## Calculated defect formation energy, outward shift of the neighbours and maximum shift of a host atom: boron vacancies in crystals that contain nitrogen

Here we have 7 boron vacancies in crystals that contain nitrogen, and for each one the table lists the defect formation energy, outward shift of the neighbours and maximum shift of a host atom, all calculated with SevenNet-l3i5 in SevenNet 0.13.0.

| crystal | crystal structure | defect | defect formation energy (eV) | mean outward shift of neighbours (Å) | max. shift of a host atom (Å) |
|---|---|---|---|---|---|
| AlGa2BN4 | Pm | B vacancy, cell of 31 atoms | 6.2 | 0.38 | 0.512 |
| Al3GaB2N6 | Cm | B vacancy (site 2 of 2), cell of 35 atoms | 5.7 | 0.34 | 0.449 |
| BN | wurtzite | B vacancy, cell of 35 atoms | 5.4 | 0.13 | 0.127 |
| AlBN2 | P3m1 | B vacancy, cell of 35 atoms | 3.9 | 0.08 | 0.405 |
| B6PN5 | R3 | B vacancy (site 4 of 4), cell of 47 atoms | 3.3 | 0.25 | 0.277 |
| La4B2N5 | C2/m | B vacancy, cell of 32 atoms | 2.6 | 0.30 | 0.430 |
| AlBSbN | R3m | B vacancy, cell of 27 atoms | -0.5 | 0.34 | 0.339 |

Nothing in the table has a maximum shift of a host atom above that of the B vacancy in AlGa2BN4, 0.512 Å, or below that of the B vacancy in BN, 0.127 Å. As a rough rule in this table, a larger maximum shift of a host atom goes along with a larger outward shift of the neighbours, with some exceptions. Not every pair fits. With 0.405 Å, the B vacancy in AlBN2 has a larger maximum shift of a host atom than the B vacancy in B6PN5 (0.277 Å), and still its outward shift of the neighbours of 0.08 Å is smaller than that of the B vacancy in B6PN5, 0.25 Å. Split the table into the 4 crystals that contain aluminium and the others, and the mean maximum shift of a host atom is 0.426 Å for the first group and 0.278 Å for the second.

Every defect is neutral. Its energy is for atoms exchanged with the pure elements.